# Worked example with crystals of four elements and their density and mean nearest-neighbour distance

We calculated the density and mean nearest-neighbour distance for 18 crystals of four elements and collected the results in the table below. The method was PBE, and the program was VASP 6.6.1. Unlike the other columns, the mean atomic mass needed no calculation. We worked it out from the formula. Volumes from PBE are usually a bit too large, which means the densities are usually a bit too low.

```
crystal	structure	density (g/cm³)	mean nearest-neighbour distance (Å)	mean atomic mass (u)
TaV2PO10	Pm	4.15	1.687	33.8
Hf2TeSO10	Pmc2_1	4.53	1.730	48.3
HfTaGe2O8	C222	6.76	1.987	52.7
SiGeSn2C4	P3m1	5.80	2.005	48.3
AlGa3Au4O8	P-3m1	9.75	2.033	72.0
CsYTi2O6	P4/mmm	5.50	2.119	41.4
Si7GeSn2C2	Cm	3.80	2.145	44.2
YSc2In2N5	R3m	6.22	2.319	47.8
ZrTaSiC	R3m	8.58	2.356	78.1
Cr2PdRuP4	P-3m1	6.59	2.360	54.4
Li2ZnSnS4	I-42m	3.13	2.395	40.8
AlGaIn2P4	Pc	3.97	2.429	56.3
Cu2ZnSnSe4	Amm2	5.42	2.453	78.4
ZnGeSbP	Pmm2	4.86	2.467	72.7
Co2PdPtGe2	P-6m2	11.17	2.516	94.1
Cs3NbAl2C3	P-62m	4.67	2.555	64.6
HfTaNb2Si4	Pmm2	8.32	2.631	82.2
AgPt2IrMo4	Pmm2	14.40	2.755	134.3
```

The mean atomic mass and the mean nearest-neighbour distance tended to move together. Crystals whose mean atomic mass was higher mostly had a mean nearest-neighbour distance that was larger. Not all crystals followed this. Compared with Li2ZnSnS4, HfTaGe2O8 had a higher mean atomic mass, 52.7 u against 40.8 u, and still a smaller mean nearest-neighbour distance, 1.987 Å against 2.395 Å.

A close look at Hf2TeSO10 and YSc2In2N5 was useful. Their mean atomic mass was almost equal, 48.3 u and 47.8 u, yet the mean nearest-neighbour distance was 1.730 Å for Hf2TeSO10 and 2.319 Å for YSc2In2N5. Looking down the mean nearest-neighbour distance column, we found the largest value for AgPt2IrMo4 (2.755 Å) and the smallest for TaV2PO10 (1.687 Å).